Table of formation energy and density of states near the Fermi level, calculated with PBE in VASP, covering 12 crystals that contain yttrium.

```
crystal             formation energy (eV/atom)  DOS within 0.2 eV of the Fermi level (states/eV per atom)
LiY6In (P-6m2)                          -0.044                                                        1.5
Y4MgScIr2 (R-3m)                        -0.358                                                        0.8
Y2Ni3AsCl (R3m)                         -0.575                                                        0.6
YTlGe (Cmcm)                            -0.391                                                        0.5
Y2InPdSn4 (P4/mmm)                      -0.531                                                        0.5
Y2GaSn2As (Amm2)                        -0.617                                                        0.4
YAu2P2 (I4/mmm)                         -0.432                                                        0.4
CsYZn8 (C2/m)                           -0.057                                                        0.4
YMgInAu (F-43m)                         -0.574                                                        0.3
YAlSi (Cmcm)                            -0.642                                                        0.3
YAuSn (P6_3mc)                          -0.843                                                        0.1
Y2Sc2BN5 (I4/mmm)                       -1.152                                                        0.0
```

Most crystals with a higher density of states near the Fermi level have a higher formation energy too, but the trend is not strict. Compare Y2Ni3AsCl with CsYZn8: Y2Ni3AsCl has the higher density of states near the Fermi level (0.6 states/eV per atom against 0.4 states/eV per atom) but the lower formation energy (-0.575 eV/atom against -0.057 eV/atom). Of all entries, LiY6In shows the highest formation energy (-0.044 eV/atom) and Y2Sc2BN5 the lowest (-1.152 eV/atom).